## Results for crystals of space group Cmmm that contain aluminium: density, density of states near the Fermi level and lattice parameter c

For 8 crystals of space group Cmmm that contain aluminium, the density, density of states near the Fermi level and lattice parameter c were calculated in VASP 6.6.1 with LAK, and the table collects the results.

| crystal | density (g/cm³) | DOS within 0.2 eV of the Fermi level (states/eV per atom) | c (Å) |
|---|---|---|---|
| TiAl3 | 3.320 | 0.486 | 2.832 |
| NbAl3 | 4.366 | 0.458 | 2.876 |
| VAl | 4.486 | 0.609 | 4.055 |
| Al4Sb3As | 5.325 | 0.428 | 3.488 |
| Al4Ni3Ag | 6.127 | 0.316 | 2.838 |
| TaAl3 | 6.622 | 0.443 | 2.867 |
| Al4Ni3Pt | 7.823 | 0.392 | 2.955 |
| Ta3AlC4 | 11.726 | 0.252 | 3.137 |

Crystals with a higher density mostly had a lower density of states near the Fermi level. This did not hold for VAl and TiAl3. VAl had a higher density (4.486 g/cm³, against 3.320 g/cm³ for TiAl3), and yet its density of states near the Fermi level was higher: 0.609 states/eV per atom against 0.486 states/eV per atom. At the top of the range in density stood Ta3AlC4 with 11.726 g/cm³, and at the bottom TiAl3 with 3.320 g/cm³.